# Table of degree of spin polarisation near the Fermi level, net spin moment per atom and density of states near the Fermi level for crystals that contain platinum

For 14 crystals that contain platinum I computed the degree of spin polarisation near the Fermi level, net spin moment per atom and density of states near the Fermi level using LDA as implemented in VASP 6.6.1. The values are collected below. The geometries come from an earlier relaxation with PBEsol. Mean atomic masses follow from the formulas and are given here only for comparison.

\begin{tabular}{lrrrrr}
\hline
crystal & structure & degree of spin polarisation (\%) & net moment per atom (μB) & DOS within 0.2 eV of the Fermi level (states/eV per atom) & mean atomic mass (u) \\
\hline
Fe4Co3Pt & Im-3m & 74.33 & 2.05 & 1.3 & 74.4 \\
Fe3Co3Pt2 & Pmmm & 25.74 & 1.60 & 1.2 & 91.8 \\
Co4PtGe & P-6m2 & 48.80 & 0.81 & 1.3 & 83.9 \\
CoPt & WC type & 62.66 & 1.07 & 1.0 & 127.0 \\
FeNi6Pt & Pmm2 & 66.34 & 0.82 & 1.3 & 75.4 \\
MnNi6Pt & Pmm2 & 36.86 & 0.86 & 1.5 & 75.3 \\
MnCo3Pd2Pt2 & Pmmm & 11.21 & 0.90 & 1.7 & 104.3 \\
Ni6PtRu & Pmm2 & 8.79 & 0.39 & 1.9 & 81.0 \\
Ni6PdPt & Pmm2 & 75.57 & 0.56 & 1.9 & 81.7 \\
FeCoPt & C2/m & 45.54 & 1.54 & 1.1 & 103.3 \\
CoNiPt2 & Cmmm & 49.94 & 0.79 & 1.4 & 126.9 \\
Fe2CoPt2 & I4mm & 37.00 & 1.57 & 1.0 & 112.2 \\
CoNi6Pt & Pmm2 & 73.35 & 0.71 & 1.5 & 75.8 \\
Co7Pt & Fm-3m & 63.97 & 1.46 & 1.3 & 76.0 \\
\hline
\end{tabular}

Where the density of states near the Fermi level is higher, the net spin moment per atom tends to be smaller, with some exceptions. Fe4Co3Pt does not fit this: its density of states near the Fermi level is higher than that of CoPt (1.3 states/eV per atom against 1.0 states/eV per atom), yet its net spin moment per atom is larger (2.05 μB against 1.07 μB). Fe4Co3Pt has the largest net spin moment per atom in the table, 2.05 μB, and Ni6PtRu the smallest, 0.39 μB.